Here we have 10 films with (100) faces that contain oxygen, and for each one the surface energy and net spin moment per atom were calculated with PBEsol, using Quantum ESPRESSO.

```
crystal        crystal structure    film  surface energy (J/m²)  net moment per atom (μB)
BaFe2S2O(100)               Pmmn   3.8 Å                    0.5                      0.99
YCrO3(100)                  Pnma   8.3 Å                    1.6                      0.60
VMnO4(100)                  Cmmm  12.6 Å                    0.8                      0.55
MoO2(100)                 rutile   4.6 Å                    1.3                      0.38
TiCrO4(100)                 Cmmm   6.4 Å                    0.6                      0.33
NbVO4(100)                  Imm2   7.9 Å                    0.6                      0.33
Li2VAlO4(100)               Pmmn   8.1 Å                    0.7                      0.25
NaNiO2(100)                 C2/m  10.0 Å                    1.0                      0.25
LiNiO2(100)                 C2/m   7.1 Å                    1.2                      0.25
HfVO4(100)                  Cmmm  13.1 Å                    0.6                      0.17
```

Of all the crystals here, the surface energy is highest for YCrO3(100) (1.6 J/m²) and lowest for BaFe2S2O(100) (0.5 J/m²). Sorting by net spin moment per atom leaves the surface energies scattered, so for this set there is no clear link between them. The mean surface energy is 0.7 J/m² for the 4 crystals that contain vanadium and 1.0 J/m² for all the rest.